Below are the band gaps of 11 crystals that contain oxygen, as calculated using r2SCAN+D3(BJ) in VASP. The crystal structures were relaxed beforehand with r2SCAN. The mean atomic mass is derived from the formula, not from the calculations.

```
crystal	structure	band gap (eV)	mean atomic mass (u)
CdSeO3	R-3c	0.000	48
HgSiSnO	R3m	0.000	91
Hg2O	Pn-3m	0.000	139
Zn3CuO4	Cm	0.000	40
Cu2SiO4	I-42m	0.466	31
Na3BiO4	P2/c	1.589	43
Na4PbO3	Cc	2.428	43
SrSnO3	Imma	2.520	51
Mg2SnO4	Imma	3.467	33
SiGeO4	P-42_1m	3.895	27
SiO2	C2/c	6.518	20
```

On the whole, crystals with a larger band gap have a lower mean atomic mass. SrSnO3 and Zn3CuO4 are an exception: the band gap of SrSnO3 is larger (2.520 eV against 0.000 eV), but its mean atomic mass of 51 u is higher than that of Zn3CuO4 (40 u).